### Crystals of space group Imm2 and their calculated estimated Vickers hardness, effective hole mass and Debye temperature

In the table below are the estimated Vickers hardness, effective hole mass and Debye temperature of 6 crystals of space group Imm2. These values were not taken from elsewhere but calculated by us with r2SCAN in VASP 6.6.1.

| crystal | estimated Vickers hardness (GPa) | hole mass (mₑ) | elastic Debye temperature (K) |
|---|---|---|---|
| Al2InSb3 | 4.4 | 0.175 | 259.69 |
| Ga2InAs2P | 6.4 | 0.146 | 333.45 |
| AlB2Sb3 | 8.9 | 0.179 | 394.79 |
| AlGa2As2P | 7.5 | 0.206 | 396.24 |
| Ga3AsP2 | 8.1 | 0.195 | 411.12 |
| AlB2As3 | 12.8 | 0.243 | 555.22 |

The effective hole mass ranges from 0.146 mₑ for Ga2InAs2P up to 0.243 mₑ for AlB2As3. On the whole, crystals with a higher Debye temperature also tend to have a larger effective hole mass, although the trend is not without exceptions. Against this trend, Ga2InAs2P combines a higher Debye temperature than Al2InSb3 (333.45 K versus 259.69 K) with an effective hole mass that is smaller (0.146 mₑ versus 0.175 mₑ).